Take 9 crystals that contain chlorine. Their band gap, volume per atom and Young's modulus were worked out with vdW-DF-C09 in SIESTA 5.4.2, and that is what the table shows.

```json
[
  {"crystal": "CdCl2 (R-3m)", "band gap (eV)": 3.440, "volume per atom (Å³)": 23.933, "Young's modulus (GPa)": 31.32},
  {"crystal": "MnCl2 (R-3m)", "band gap (eV)": 1.389, "volume per atom (Å³)": 21.604, "Young's modulus (GPa)": 37.72},
  {"crystal": "MgCl2 (CdI2 type)", "band gap (eV)": 5.542, "volume per atom (Å³)": 21.913, "Young's modulus (GPa)": 40.65},
  {"crystal": "MgCd2Cl6 (P-31m)", "band gap (eV)": 3.817, "volume per atom (Å³)": 23.368, "Young's modulus (GPa)": 34.26},
  {"crystal": "CdCl2 (CdI2 type)", "band gap (eV)": 3.552, "volume per atom (Å³)": 23.981, "Young's modulus (GPa)": 32.47},
  {"crystal": "Cs2ClF (P4/mbm)", "band gap (eV)": 5.163, "volume per atom (Å³)": 29.387, "Young's modulus (GPa)": 31.16},
  {"crystal": "CaCl2 (R-3m)", "band gap (eV)": 4.979, "volume per atom (Å³)": 26.162, "Young's modulus (GPa)": 28.85},
  {"crystal": "HgCl2 (R-3m)", "band gap (eV)": 2.157, "volume per atom (Å³)": 24.633, "Young's modulus (GPa)": 26.64},
  {"crystal": "ZnCl2 (R-3m)", "band gap (eV)": 4.409, "volume per atom (Å³)": 20.486, "Young's modulus (GPa)": 47.12}
]
```

If you run down the column, ZnCl2 has the highest Young's modulus at 47.12 GPa, and HgCl2 has the lowest at 26.64 GPa. Looking across the table, a higher Young's modulus tends to come with a smaller volume per atom. An exception is Cs2ClF: its Young's modulus is higher than that of HgCl2 (31.16 GPa against 26.64 GPa), yet its volume per atom is larger (29.387 Å³ against 24.633 Å³). The Young's modulus of CdCl2 (R-3m) is 31.32 GPa and that of Cs2ClF is 31.16 GPa, about the same. Their volumes per atom, though, come out quite different: 23.933 Å³ and 29.387 Å³.